## Crystals that contain oxygen: bulk modulus, shear modulus and band gap

The table lists 16 crystals that contain oxygen together with their bulk modulus, shear modulus and band gap, as calculated with PBE in SIESTA. We did not calculate the mean atomic mass. It is simply worked out from the formula.

| crystal | structure | bulk modulus (GPa) | shear modulus (GPa) | mean atomic mass (u) | band gap (eV) |
|---|---|---|---|---|---|
| BaHgO2 | R-3m | 50 | 8.37 | 92.48 | 2.192 |
| SrPbO2 | P4/mmm | 87 | 48.65 | 81.70 | 0.430 |
| HfWO4 | P4/mmm | 272 | 112.51 | 71.05 | 0.000 |
| Ba2LuNbO6 | Fm-3m | 137 | 86.14 | 63.85 | 2.913 |
| InAgO2 | R-3m | 107 | 23.56 | 63.67 | 0.149 |
| LaOF | R-3m | 111 | 51.82 | 57.97 | 4.330 |
| InCuW2O8 | P2 | 124 | 44.06 | 56.17 | 0.569 |
| ZnCdO2 | P4/mmm | 156 | 60.83 | 52.45 | 0.000 |
| LiWO3 | R-3c | 142 | 90.61 | 47.76 | 0.000 |
| GeSn3O8 | Cmmm | 160 | 73.87 | 46.40 | 0.000 |
| NaCdO2 | P4/mmm | 90 | 40.95 | 41.85 | 0.000 |
| KSbO3 | R-3 | 61 | 29.52 | 41.77 | 2.265 |
| YGaO3 | P3m1 | 80 | 45.14 | 41.33 | 1.096 |
| CuO | P4_2/mmc | 141 | 16.35 | 39.77 | 0.000 |
| NbAlO4 | Cmmm | 202 | 109.79 | 30.65 | 1.317 |
| KNaO | half-Heusler | 36 | 8.63 | 26.03 | 1.715 |

Where the bulk modulus is higher, the shear modulus is usually higher too. The trend does not hold for CuO compared with SrPbO2. With 141 GPa against 87 GPa, CuO has the higher bulk modulus, but its shear modulus of 16.35 GPa is lower than that of SrPbO2, which is 48.65 GPa.

The 3 crystals that contain tungsten have a mean bulk modulus of 179 GPa, compared with 109 GPa for the rest. LiWO3 and CuO have almost the same bulk modulus (142 GPa and 141 GPa), but their shear modulus differs clearly, 90.61 GPa against 16.35 GPa.